For 9 crystals of space group P6/mmm, the table gives the Poisson's ratio and basal-plane Drude plasma energy as calculated with r2SCAN in VASP 6.6.1.

```
crystal  Poisson's ratio  basal-plane Drude plasma energy (eV)
ZrB2                0.13                                  4.62
YB2                 0.14                                  5.40
MoB2                0.27                                  8.01
SrGa2               0.19                                  4.35
AlB2                0.23                                  8.38
TaB2                0.24                                  9.20
MgB2                0.17                                  7.28
YGa2                0.19                                  5.05
NbB2                0.21                                  8.48
```

The highest Poisson's ratio in the table belongs to MoB2, the lowest Poisson's ratio to ZrB2. In most cases, where the Poisson's ratio is higher, the basal-plane Drude plasma energy is higher too. SrGa2 and YB2 depart from this pattern. The Poisson's ratio is higher for SrGa2 (0.19) than for YB2 (0.14), yet the basal-plane Drude plasma energy of SrGa2, at 4.35 eV, is lower than the 5.40 eV found for YB2.